# Films that contain sulfur compared by minimum direct gap, ionisation energy and electron affinity

The table below lists the minimum direct gap, ionisation energy and electron affinity of 12 films that contain sulfur, calculated with PW91 in VASP. All geometries come from an earlier relaxation with PBE.

```
crystal	crystal structure	film	minimum direct gap (eV)	ionisation energy (eV)	electron affinity (eV)
CdSO4(100)	Pmn2_1	6.6 Å	3.192	7.720	4.802
In2S3(10-11)	R-3c	8.2 Å	1.483	6.771	5.325
CdS(110)	zinc blende	8.4 Å	1.670	6.060	4.391
SnS2(001)	Fd-3m	10.6 Å	0.900	6.051	5.151
Ga2CS(11-20)	R3m	7.0 Å	1.107	5.245	4.270
PbS(10-10)	P6_3mc	10.7 Å	0.818	5.007	4.189
OsS2(001)	Pa-3	11.3 Å	0.377	4.981	4.604
Sn5Se3S2(11-20)	R-3m	8.4 Å	0.976	4.682	3.790
Pb4SeS3(10-10)	R-3m	6.2 Å	0.345	4.651	4.354
Pb3SeS2(100)	C2/m	12.9 Å	1.006	4.646	3.641
SnPb2Se2S(11-20)	P3m1	8.6 Å	1.183	4.535	3.532
SnPb2SeS2(11-20)	P3m1	8.5 Å	1.325	4.471	3.373
```

At the top of the ionisation energy range sits CdSO4(100) with 7.720 eV. At the bottom is SnPb2SeS2(11-20) with 4.471 eV. By and large, ionisation energy increases along with electron affinity across these crystals.

Against the tendency, OsS2(001) shows a larger electron affinity than Ga2CS(11-20) (4.604 eV vs. 4.270 eV), while its ionisation energy is lower (4.981 eV vs. 5.245 eV). The same break in the pattern appears for Pb4SeS3(10-10) and PbS(10-10). Pb4SeS3(10-10)'s electron affinity is larger, at 4.354 eV against 4.189 eV, whereas Pb4SeS3(10-10)'s ionisation energy is lower, at 4.651 eV against 5.007 eV. Similar electron affinity does not guarantee similar ionisation energy: CdS(110) (4.391 eV, 6.060 eV) and Pb4SeS3(10-10) (4.354 eV, 4.651 eV) are a case in point.